For 17 crystals that contain sodium, the Debye temperature and volume per atom were calculated with PET-MAD-S 1.6, using UPET, and are collected in the following table.

| crystal | structure | elastic Debye temperature (K) | volume per atom (Å³) |
|---|---|---|---|
| NaLiCo2O4 | R-3m | 686 | 8.630 |
| NaLiNb2O4 | P-3m1 | 617 | 10.248 |
| Na4HF3 | Pm-3m | 503 | 12.327 |
| Na3AgF4 | Pm-3m | 333 | 13.284 |
| NaScAg2P2 | P-62m | 331 | 18.300 |
| CsRbNaScF6 | P4/nmm | 315 | 16.386 |
| Na9SbP2 | Immm | 300 | 22.393 |
| NaSrSb | P-62m | 245 | 31.699 |
| NaLiBr2 | P4/mmm | 243 | 23.700 |
| CsNaF2 | P4/mmm | 230 | 22.051 |
| NaCuICl | P4/mmm | 216 | 23.947 |
| Na2SrPbS4 | I-42m | 193 | 26.135 |
| CsNaCl2 | Cmcm | 192 | 30.712 |
| Rb2Na2PBr | P4mm | 189 | 32.834 |
| Na2HgSiTeSe3 | Cm | 165 | 27.982 |
| NaInICl | P4/mmm | 140 | 34.409 |
| Na2CdAu4S4 | Ibam | 116 | 22.581 |

Of all crystals listed, NaInICl has the largest volume per atom, at 34.409 Å³, and NaLiCo2O4 the smallest, at 8.630 Å³. Where the Debye temperature is higher, the volume per atom is mostly smaller. This does not hold for NaSrSb and Na2CdAu4S4. The Debye temperature of NaSrSb is higher (245 K against 116 K), but its volume per atom is larger, at 31.699 Å³ against 22.581 Å³. Averaged over the 3 crystals that contain lithium, the volume per atom comes to 14.193 Å³. The other crystals give a mean of 23.931 Å³.